# Table of films that contain tin with ionisation energy and minimum direct gap

The table lists 7 films that contain tin. For each crystal it gives the ionisation energy and minimum direct gap. All values were calculated with vdW-DF-cx in VASP. The structures used here come from a relaxation with PBEsol.

| crystal | crystal structure | film | ionisation energy (eV) | minimum direct gap (eV) |
|---|---|---|---|---|
| PbSnS2(110) | P4/mmm | 8.8 Å | 3.88 | 0.25 |
| SnPb2TeSe2(100) | Imm2 | 8.7 Å | 4.54 | 0.54 |
| SnPbSeS(11-20) | R3m | 6.3 Å | 4.34 | 0.65 |
| SnO2(001) | rutile | 4.8 Å | 6.32 | 0.80 |
| SiSn(100) | Imm2 | 8.4 Å, H-capped | 4.63 | 1.09 |
| GeSn(110) | zinc blende | 6.5 Å, H-capped | 4.68 | 1.14 |
| SnSiO4(100) | P-42_1m | 8.9 Å | 7.79 | 2.01 |

Crystals with a higher ionisation energy mostly have a larger minimum direct gap as well. This is a tendency, not a strict rule. SnPb2TeSe2(100) and SnPbSeS(11-20) go against this tendency. SnPb2TeSe2(100) has the higher ionisation energy, 4.54 eV against 4.34 eV. Yet its minimum direct gap is smaller, 0.54 eV against 0.65 eV. The largest minimum direct gap belongs to SnSiO4(100), with 2.01 eV. The smallest belongs to PbSnS2(110), with 0.25 eV. The mean minimum direct gap is 0.48 eV for the 3 crystals that contain lead. It is 1.26 eV for the others.